The table collects calculated change in volume per atom, density of states near the Fermi level and distance to the site's neighbours for 16 point defects in crystals that contain aluminium. The method was HSE06, and the unnamed program.

| crystal | crystal structure | defect | change in volume (%) | DOS within 0.4 eV of the Fermi level (states/eV per atom) | mean distance to neighbours (Å) |
|---|---|---|---|---|---|
| Al2Cu | I4/mcm | 6.25% Ni | −2.126 | 0.28 | 2.883 |
| TiAl3 | I4/mmm | 4.17% In | 1.503 | 0.29 | 2.872 |
| NbAl3 | I4/mmm | Hg-doped, cell of 36 atoms | 1.023 | 0.18 | 2.858 |
| Ti4AlRu5 | P4/mmm | 12.5% Hf | 1.913 | 0.19 | 2.853 |
| AlPt3 | P4/mbm | Ag-doped, cell of 32 atoms | 0.458 | 0.38 | 2.835 |
| AlCu | C2/m | Hg-doped, cell of 30 atoms | 1.492 | 0.16 | 2.812 |
| Al3Ni2 | P-3m1 | Sn-doped, cell of 30 atoms | 1.530 | 0.21 | 2.741 |
| Al5Mo | P6_322 | 25% Mn | −1.660 | 0.17 | 2.726 |
| AlIr | CsCl type | 6.25% Pb | 2.726 | 0.37 | 2.685 |
| Al2Pt | antifluorite | Ga-doped, cell of 48 atoms | 0.407 | 0.31 | 2.640 |
| NbAlRu2 | Heusler | Si-doped, cell of 32 atoms | −0.631 | 0.18 | 2.624 |
| AlRu | CsCl type | Pt-doped, cell of 32 atoms | 0.765 | 0.55 | 2.587 |
| AlCo2Si2 | P-3m1 | As-doped, cell of 45 atoms | 0.541 | 0.22 | 2.571 |
| AlNi | CsCl type | 3.12% Hf | 1.318 | 0.29 | 2.555 |
| AlCo | CsCl type | In-doped, cell of 32 atoms | 2.160 | 0.25 | 2.513 |
| Ta4AlC3 | P6_3/mmc | 12.5% Ti | −1.385 | 0.20 | 2.185 |

In this table, change in volume per atom and density of states near the Fermi level show no clear relation to each other. Of all the crystals listed, AlIr with 6.25% Pb has the largest change in volume per atom (2.726 %) and Al2Cu with 6.25% Ni the smallest (−2.126 %).